**Calculated values of band gap, mean nearest-neighbour distance and density for crystals of space group P4/mmm**

The table lists 13 crystals of space group P4/mmm together with their band gap, mean nearest-neighbour distance and density, calculated with PBEsol+D3 in SIESTA. The mean atomic mass given in the table is not a result of the calculations but follows directly from the chemical formula.

```json
[
  {"crystal": "Rb2GeSnI6", "mean atomic mass (u)": 112, "band gap (eV)": 0.00, "mean nearest-neighbour distance (Å)": 3.19, "density (g/cm³)": 4.40},
  {"crystal": "La2AsN", "mean atomic mass (u)": 92, "band gap (eV)": 0.00, "mean nearest-neighbour distance (Å)": 2.86, "density (g/cm³)": 6.51},
  {"crystal": "Rb2GeSnBr6", "mean atomic mass (u)": 84, "band gap (eV)": 0.00, "mean nearest-neighbour distance (Å)": 2.98, "density (g/cm³)": 4.03},
  {"crystal": "Rb4KNaAu2O2", "mean atomic mass (u)": 83, "band gap (eV)": 0.24, "mean nearest-neighbour distance (Å)": 2.73, "density (g/cm³)": 4.88},
  {"crystal": "BaSrCl4", "mean atomic mass (u)": 61, "band gap (eV)": 5.42, "mean nearest-neighbour distance (Å)": 3.03, "density (g/cm³)": 3.44},
  {"crystal": "Rb2ClF", "mean atomic mass (u)": 56, "band gap (eV)": 4.81, "mean nearest-neighbour distance (Å)": 3.09, "density (g/cm³)": 3.18},
  {"crystal": "Rb4HCl3", "mean atomic mass (u)": 56, "band gap (eV)": 3.24, "mean nearest-neighbour distance (Å)": 3.15, "density (g/cm³)": 2.77},
  {"crystal": "SrCaS2", "mean atomic mass (u)": 48, "band gap (eV)": 2.20, "mean nearest-neighbour distance (Å)": 2.89, "density (g/cm³)": 3.29},
  {"crystal": "Ca6SiSnO2", "mean atomic mass (u)": 42, "band gap (eV)": 0.00, "mean nearest-neighbour distance (Å)": 2.54, "density (g/cm³)": 3.37},
  {"crystal": "CaMgS2", "mean atomic mass (u)": 32, "band gap (eV)": 2.14, "mean nearest-neighbour distance (Å)": 2.71, "density (g/cm³)": 2.68},
  {"crystal": "GaAlN2", "mean atomic mass (u)": 31, "band gap (eV)": 1.03, "mean nearest-neighbour distance (Å)": 2.07, "density (g/cm³)": 5.83},
  {"crystal": "K2HF", "mean atomic mass (u)": 25, "band gap (eV)": 3.92, "mean nearest-neighbour distance (Å)": 2.69, "density (g/cm³)": 2.09},
  {"crystal": "KNaH2", "mean atomic mass (u)": 16, "band gap (eV)": 2.30, "mean nearest-neighbour distance (Å)": 2.62, "density (g/cm³)": 1.48}
]
```

The highest density in the table belongs to La2AsN, with 6.51 g/cm³, and the lowest to KNaH2, with 1.48 g/cm³. The mean atomic mass and the density tend to rise together across the table.

An exception is Rb2ClF compared with GaAlN2. Although Rb2ClF has the higher mean atomic mass, 56 u against 31 u, its density of 3.18 g/cm³ is lower than the 5.83 g/cm³ of GaAlN2. Although the atoms of Rb2ClF are heavier, it is the less dense of the two, because they occupy more room: 29.442 Å³ per atom, against 8.878 Å³ for GaAlN2. Density being mean atomic mass divided by volume per atom, this accounts for the difference completely.